Below are the density of states near the Fermi level, distance to the site's neighbours and change in volume per atom of 9 point defects in crystals that contain selenium. They were calculated, not measured. The method was PBE, and the program was the unnamed code.

```
crystal     crystal structure                                                               defect  DOS within 0.4 eV of the Fermi level (states/eV per atom)  mean distance to neighbours (Å)  change in volume (%)
MnNiTeSe                 P3m1                                                              11.1% P                                                      0.585                             2.27                -2.421
Cu3Se2S                  Cmcm                                            P-doped, cell of 36 atoms                                                      0.376                             2.26                -0.740
AgSe              zinc blende                                           Li-doped, cell of 32 atoms                                                      0.852                             2.58                -0.545
Cu2Se                    Cmcm                                                             6.25% As                                                      0.102                             2.35                -0.141
ScSe                   I4/mmm  Br-doped, −1.6% biaxial strain in the (001) plane, cell of 32 atoms                                                      0.624                             2.90                 0.508
GaInSe3                   R3c                                                             12.5% Ge                                                      0.097                             2.72                 0.541
Pt3Te4Se2                  Cm                                                             8.33% Bi                                                      0.333                             2.80                 1.047
Ga4FeAgSe8                 C2                                           Bi-doped, cell of 28 atoms                                                      0.317                             2.79                 2.251
Ti2SeS                   Imm2                                           Pb-doped, cell of 32 atoms                                                      0.501                             2.79                 4.522
```

The distance to the site's neighbours and the change in volume per atom tend to rise together. This holds for most, though not necessarily all, entries. An exception appears with Br-doped ScSe and Bi-doped Ga4FeAgSe8. With 2.90 Å, Br-doped ScSe has the larger distance to the site's neighbours, while Bi-doped Ga4FeAgSe8 has 2.79 Å. The change in volume per atom of Br-doped ScSe, 0.508 %, is smaller than the 2.251 % of Bi-doped Ga4FeAgSe8. Sorted by distance to the site's neighbours, the table starts with P-doped Cu3Se2S at 2.26 Å. It ends with Br-doped ScSe at 2.90 Å. A similar distance to the site's neighbours does not imply a similar change in volume per atom. Pt3Te4Se2 with 8.33% Bi has 2.80 Å and Pb-doped Ti2SeS has 2.79 Å. The changes in volume per atom are 1.047 % and 4.522 %.